We calculate the net spin moments per atom of 19 crystals of space group P1 with r2SCAN, running VASP, and collect the results in this table. Before these calculations, we relax all crystal structures with PBE+U. The calculations do not produce the mean atomic mass. We compute it from the formula.

```
crystal       net moment per atom (μB)  mean atomic mass (u)
TlCo2F6                          0.000                    48
Fe6MoO12                         0.000                    33
V4TlO8                           0.000                    41
NaSrCoF6                         0.444                    32
LuFeMo2O8                        0.366                    46
BaV3Mn4O12                       1.050                    35
K14Ni2O9                         0.162                    32
Sr6Co3NiO12                      0.318                    43
Sr3V2MnO9                        0.333                    38
KVS2O7                           0.182                    24
Na11Li3Ni2O9                     0.160                    21
NaV8O13                          0.034                    29
Li4Fe5Sb3O16                     0.176                    33
CrGa3Ni2O8                       0.001                    36
Sr3FeSi5O14                      0.174                    30
Na6Fe5Ag2O10                     0.087                    34
CsBe3FeF9                        0.286                    28
CoBi3O6                          0.000                    78
Y2CoGe2O8                        0.000                    39
```

In these data, the mean atomic mass does not follow the net spin moment per atom in any clear way.